### How crystals with the rock-salt structure compare in longitudinal speed of sound, transverse speed of sound and mean nearest-neighbour distance

The table below lists the longitudinal speed of sound, transverse speed of sound and mean nearest-neighbour distance of 19 crystals with the rock-salt structure, all calculated with PET-OMAD-S in UPET.

```
crystal	longitudinal speed of sound (km/s)	transverse speed of sound (km/s)	mean nearest-neighbour distance (Å)
CdTe	3.2	1.67	3.00
PbO	3.6	1.92	2.59
VC	9.3	5.44	2.06
SrO	5.6	3.30	2.56
BaTe	3.1	1.73	3.47
GeSe	4.4	2.36	2.78
ZrS	5.8	2.78	2.58
ZrB	6.4	3.72	2.43
KH	4.3	2.67	2.80
CsBr	2.3	1.20	3.59
LaN	5.9	2.74	2.64
ScP	7.2	4.15	2.62
LiCl	5.5	3.28	2.53
TaB	5.9	3.59	2.28
LuS	4.2	1.85	2.66
YS	5.5	2.87	2.73
ScSe	5.4	2.83	2.70
YP	6.1	3.56	2.80
RbCl	3.1	1.71	3.27
```

VC has the smallest mean nearest-neighbour distance in the set, 2.06 Å, while that of CsBr is the largest, at 3.59 Å. A larger mean nearest-neighbour distance generally goes with a lower transverse speed of sound here, although individual crystals may not follow it. One pair that goes against it is YP and PbO. Although YP has the larger mean nearest-neighbour distance, 2.80 Å compared with 2.59 Å, its transverse speed of sound of 3.56 km/s is higher than the 1.92 km/s of PbO. Similar mean nearest-neighbour distances, 2.59 Å for PbO and 2.62 Å for ScP, go here with clearly different transverse speeds of sound, 1.92 km/s and 4.15 km/s.